## Point defects in crystals that contain ruthenium: density of states near the Fermi level, distance to the site's neighbours and change in volume per atom

Below are calculated density of states near the Fermi level, distance to the site's neighbours and change in volume per atom for 15 point defects in crystals that contain ruthenium. The values come from PBEsol calculations run in the unnamed code.

| crystal | crystal structure | defect | DOS within 0.4 eV of the Fermi level (states/eV per atom) | mean distance to neighbours (Å) | change in volume (%) |
|---|---|---|---|---|---|
| Mg3Sc2Ru | P4/mmm | Li-doped, cell of 54 atoms | 0.471 | 3.135 | -0.312 |
| ZrRuP | Pnma | 25% Hf | 0.540 | 2.833 | -0.460 |
| Al6Ni3PtRu2 | P4/mmm | Ag-doped, cell of 48 atoms | 0.395 | 2.771 | 0.555 |
| AlRu | CsCl type | 25% Gd | 0.537 | 2.736 | 15.324 |
| Ru | hcp | 6.25% Au | 0.890 | 2.713 | 1.511 |
| IrRuSi2 | P4/mmm | Ni-doped, cell of 32 atoms | 0.573 | 2.689 | -1.066 |
| TiAlRu2 | P4/mmm | 25% Ag | 0.374 | 2.683 | 3.805 |
| Ni3Pt2Ru | C2/m | 5.56% Cu | 1.499 | 2.628 | 0.136 |
| VRu | CsCl type | 25% Mn | 1.198 | 2.568 | -0.503 |
| BaRu2As2 | I4/mmm | Ga-doped, cell of 25 atoms | 0.406 | 2.457 | -0.640 |
| BaRuO3 | P6_3/mmc | Cl-doped, cell of 30 atoms | 0.665 | 2.365 | 3.087 |
| LaRu4P12 | Im-3 | Ni-doped, cell of 34 atoms | 0.137 | 2.307 | -0.661 |
| Mn2PtRuP2 | Pmn2_1 | 25% Co | 0.513 | 2.286 | -0.867 |
| RuO2 | P4_2/mnm | Si-doped, cell of 24 atoms | 0.658 | 2.229 | 4.955 |
| SrRuO3 | Cmcm | 8.33% N | 0.580 | 1.857 | 0.717 |

In this set, knowing the distance to the site's neighbours gives no useful indication of the density of states near the Fermi level. Crystals that contain oxygen, 3 in total, average 2.150 Å in distance to the site's neighbours. The remaining crystals average 2.651 Å.